**Formation energy and volume per atom of crystals of two elements**

Here are 8 crystals of two elements. For each one the table gives the formation energy and volume per atom. These are calculated values, from MACE-MPA-0 runs in MACE.

| crystal | formation energy (eV/atom) | volume per atom (Å³) |
|---|---|---|
| HfW (R-3m) | 0.379 | 18.8 |
| WMo4 (I4/mmm) | 0.327 | 16.1 |
| NbAu7 (Im-3m) | 0.140 | 18.4 |
| Ag3Pt (P2/m) | 0.033 | 17.4 |
| NiSi2 (I4/mmm) | -0.012 | 12.2 |
| Ta2W (P4/mmm) | -0.071 | 17.5 |
| IrSn2 (fluorite) | -0.294 | 21.8 |
| In2O3 (P-3m1) | -1.578 | 13.0 |

These crystals show no clear relation between volume per atom and formation energy.